So what's in the table: 9 point defects in crystals that contain magnesium, with distance to the site's neighbours, change in volume per atom and substitution energy for each, worked out using PBE in VASP 6.6.1.

```
crystal     crystal structure                      defect  mean distance to neighbours (Å)  change in volume (%)  substitution energy (eV)
Mg2SnPb3S6               P3m1  Te-doped, cell of 36 atoms                            3.125                  1.78                     0.872
MgAl2                    Cmcm  Cd-doped, cell of 36 atoms                            3.020                  1.02                     0.074
KMgAs                  P4/nmm  Bi-doped, cell of 24 atoms                            2.973                  4.48                     2.603
Mg4P2Se                P4/mmm  Ag-doped, cell of 28 atoms                            2.741                  0.83                     1.420
MgZn2HgS4                P3m1  As-doped, cell of 32 atoms                            2.529                  0.55                     1.443
MgZnSe2                  P3m1   P-doped, cell of 36 atoms                            2.519                 -0.30                     2.858
MgZn2Cd2O5                R3m  Ag-doped, cell of 30 atoms                            2.227                 -0.48                     2.632
Mg2Al3GaO8               C2/m  Zn-doped, cell of 28 atoms                            2.090                  0.59                     3.077
MgZn4CdO6                P3m1  Ga-doped, cell of 36 atoms                            1.915                  0.33                    -0.613
```

Bi-doped KMgAs has the largest change in volume per atom here, 4.48 %. At the other end is Ag-doped MgZn2Cd2O5, with -0.48 %. There's a general trend here: the larger the change in volume per atom, the larger the distance to the site's neighbours, more or less. It doesn't hold for Zn-doped Mg2Al3GaO8 compared with P-doped MgZnSe2. Its change in volume per atom is larger (0.59 % against -0.30 %), yet its distance to the site's neighbours, at 2.090 Å, is smaller than that of P-doped MgZnSe2, at 2.519 Å. The 4 crystals that contain zinc have a mean change in volume per atom of 0.03 %, the rest 1.74 %. The defect energies are for neutral defects, with atoms exchanged with the pure elements.